# Calculated values of change in volume per atom, distance to the site's neighbours and substitution energy for zinc-doped crystals

This table gives the change in volume per atom, distance to the site's neighbours and substitution energy of 11 zinc-doped crystals. All values were calculated with SevenNet-0 using SevenNet.

| crystal | crystal structure | defect | change in volume (%) | mean distance to neighbours (Å) | substitution energy (eV) |
|---|---|---|---|---|---|
| InTe | rock salt | Zn-doped, cell of 32 atoms | -1.87 | 2.9431 | 0.3 |
| InAs | zinc blende | Zn-doped, cell of 32 atoms | -1.64 | 2.5236 | -0.2 |
| Al3GaIn2N6 | Cm | Zn-doped, cell of 36 atoms | -1.00 | 2.0696 | 0.2 |
| Mg2Ga3Ru | R-3m | Zn-doped, cell of 24 atoms | -0.18 | 2.8385 | 0.2 |
| MnGaCo2 | Heusler | Zn-doped, cell of 32 atoms | 0.01 | 2.4858 | 0.7 |
| Al2GaCo2 | P3m1 | Zn-doped, cell of 30 atoms | 0.25 | 2.4579 | 1.2 |
| Al2GaInN4 | P-42m | Zn-doped, cell of 32 atoms | 0.60 | 2.0762 | 1.6 |
| PdPb2 | I4/mcm | Zn-doped, cell of 24 atoms | 0.93 | 3.0241 | 0.7 |
| SrLaGaO4 | I4mm | Zn-doped, cell of 35 atoms | 1.06 | 2.0925 | 2.0 |
| AlInS3 | R32 | Zn-doped, cell of 30 atoms | 1.49 | 2.7720 | 1.5 |
| TaNbAl2O8 | Cm | Zn-doped, cell of 36 atoms | 2.40 | 2.0901 | 5.5 |

Looking at the substitution energies and changes in volume per atom together, a higher substitution energy is mostly accompanied by a larger change in volume per atom. The tendency does not hold for Zn-doped InTe and Zn-doped Al3GaIn2N6. The substitution energy of Zn-doped InTe is higher (0.3 eV, against 0.2 eV for Zn-doped Al3GaIn2N6). Its change in volume per atom is smaller (-1.87 %, against -1.00 %). Defect energies refer to neutral defects, with atoms exchanged with the pure elements.